Calculated lattice parameter a, density and band gap for crystals of space group Pa-3

HSE06 calculations in the unnamed plane-wave code supply the lattice parameter a, density and band gap for the 10 crystals of space group Pa-3 of this table.

| crystal | a (Å) | density (g/cm³) | band gap (eV) |
|---|---|---|---|
| CdO2 | 5.32 | 6.38 | 3.06 |
| PtSe2 | 6.15 | 10.10 | 0.00 |
| PtBi2 | 6.73 | 13.35 | 0.00 |
| ZnO2 | 4.89 | 5.55 | 4.51 |
| GeN2 | 4.66 | 6.62 | 3.95 |
| SnO2 | 5.09 | 7.61 | 2.67 |
| SiO2 | 4.43 | 4.59 | 6.64 |
| PtN2 | 4.78 | 13.54 | 2.67 |
| MoP2 | 6.00 | 4.86 | 0.00 |
| PdSe2 | 6.21 | 7.34 | 0.00 |

The largest lattice parameter a is found for PtBi2 and the smallest for SiO2, with 6.73 Å and 4.43 Å. The lattice parameter a mostly falls as the band gap rises across the table. CdO2 runs against this: its band gap is larger than that of PtN2 (3.06 eV against 2.67 eV), yet its lattice parameter a is larger (5.32 Å against 4.78 Å). Crystals that contain oxygen, 4 in number, average 4.93 Å in lattice parameter a. The remaining ones average 5.75 Å.